For 12 crystals of three elements, I calculated densities of states near the Fermi level with PBEsol in GPAW, and the table collects them. Structures came from an earlier relaxation with r2SCAN. The column for mean atomic mass doesn't depend on the calculations at all, only on the formula.

| crystal | mean atomic mass (u) | DOS within 0.2 eV of the Fermi level (states/eV per atom) |
|---|---|---|
| Cu3BiTe4 (I-42m) | 114 | 0.61 |
| ZrNb3C4 (Pmmm) | 52 | 0.37 |
| Ti2AlC (P6_3/mmc) | 34 | 0.35 |
| Ta4VC5 (C2/m) | 83 | 0.35 |
| Ti2WGe6 (C222) | 79 | 0.31 |
| Zn3SnTe4 (P4/mmm) | 103 | 0.31 |
| Al6Cu2Rh (C2/m) | 44 | 0.29 |
| Ta3W3N4 (P4mm) | 115 | 0.28 |
| Zn6Sb3As (R-3m) | 83 | 0.28 |
| GePbC (P-3m1) | 97 | 0.16 |
| Zr2SeS (Imm2) | 73 | 0.11 |
| InB2Sb3 (Imm2) | 84 | 0.08 |

Mean atomic mass and density of states near the Fermi level show no clear relation here. Cu3BiTe4 and Ta3W3N4 have nearly the same mean atomic mass (114 u and 115 u), yet their density of states near the Fermi level differs clearly, 0.61 states/eV per atom against 0.28 states/eV per atom.